# Table of distance to the site's neighbours, maximum gap near the Fermi level and change in volume per atom for point defects in crystals that contain tungsten

The table below lists distance to the site's neighbours, maximum gap near the Fermi level and change in volume per atom for 6 point defects in crystals that contain tungsten, calculated with PBEsol in the unnamed plane-wave code.

| crystal | crystal structure | defect | mean distance to neighbours (Å) | max. gap near the Fermi level (eV) | change in volume (%) |
|---|---|---|---|---|---|
| WPb2O5 | C2/m | Ta-doped, cell of 32 atoms | 1.86 | 2.8 | -3.2 |
| WSnO5 | Cm | Hf-doped, cell of 42 atoms | 2.05 | 2.1 | 0.1 |
| BaWO4 | I4_1/a | Rb-doped, cell of 24 atoms | 2.84 | 4.6 | 1.7 |
| WO3 | P4/nmm | Hf-doped, cell of 32 atoms | 2.02 | 1.1 | 2.5 |
| MgWO4 | P2/c | In-doped, cell of 24 atoms | 2.17 | 3.2 | 2.9 |
| CaWO4 | I4_1/a | 12.5% Ba | 2.62 | 4.1 | 3.4 |

There is a tendency for distance to the site's neighbours and maximum gap near the Fermi level to go up together, with some exceptions. Compare Hf-doped WSnO5 and Ta-doped WPb2O5: distance to the site's neighbours 2.05 Å and 1.86 Å, maximum gap near the Fermi level 2.1 eV and 2.8 eV. Here the crystal with the larger distance to the site's neighbours has the smaller maximum gap near the Fermi level, against the trend. Rb-doped BaWO4 has the largest distance to the site's neighbours here, at 2.84 Å, and Ta-doped WPb2O5 the smallest, at 1.86 Å.